Listed here are 18 crystals of space group Pm with their density and volume per atom. The values were calculated with PET-MAD-S 1.6, using UPET. The mean atomic mass is not a calculated result but follows directly from the formula.

```
crystal	mean atomic mass (u)	density (g/cm³)	volume per atom (Å³)
Zr3HfSi4	71	6.69	17.50
GaIn3P4	67	4.60	24.28
Cs4Pb4I9Br3	137	5.14	44.30
Zr3Hf5Si8	87	8.38	17.21
CrMo3CN3	49	8.46	9.66
WPbO5	67	8.09	13.80
Ni2Ir2SiGe3	93	10.81	14.36
Si7C9	19	3.14	10.08
Sn2CN4	44	5.68	12.75
In4Ag3Sb	113	7.91	23.75
Si2GeSnC4	37	5.04	12.17
Si3Pb3Sb8	120	6.08	32.75
SiGe15	70	5.09	22.78
Sc2TaNbRu4Si4	73	8.03	15.17
Ti2PdPtSi4	64	7.11	14.88
FeNiP2Br2	56	5.39	17.26
Ti3WSi4	55	6.33	14.42
Ni3PtSi3Ge	66	8.37	13.10
```

The volume per atom ranges from 9.66 Å³ for CrMo3CN3 to 44.30 Å³ for Cs4Pb4I9Br3. On the whole, the mean atomic mass is higher where the volume per atom is larger. One exception is GaIn3P4: its volume per atom of 24.28 Å³ is larger than the 14.36 Å³ of Ni2Ir2SiGe3, but its mean atomic mass, 67 u, is lower than that of Ni2Ir2SiGe3, 93 u. Crystals that contain lead, 3 in number, show a mean volume per atom of 30.28 Å³, compared with 15.96 Å³ for the rest.